The basal-plane product of resistivity and mean free path and mean nearest-neighbour distance reported here for 7 crystals of space group P4/mmm are calculated values. I obtained them with PBEsol, as implemented in GPAW, and list them in the table.

```
crystal  basal-plane product of resistivity and mean free path (×10⁻¹⁶ Ω m²)  mean nearest-neighbour distance (Å)
TiMoGe4                                                               13.116                               2.7061
TiVSi2                                                                13.034                               2.4688
Ta2IrW                                                                 9.888                               2.7611
Pt2SiGe                                                                8.857                               2.6341
TlCd                                                                   7.837                               3.2557
HfTaCN                                                                 7.558                               2.2338
AgRh                                                                   5.332                               2.6924
```

In this table I find no clear relation between the mean nearest-neighbour distance and the basal-plane product of resistivity and mean free path.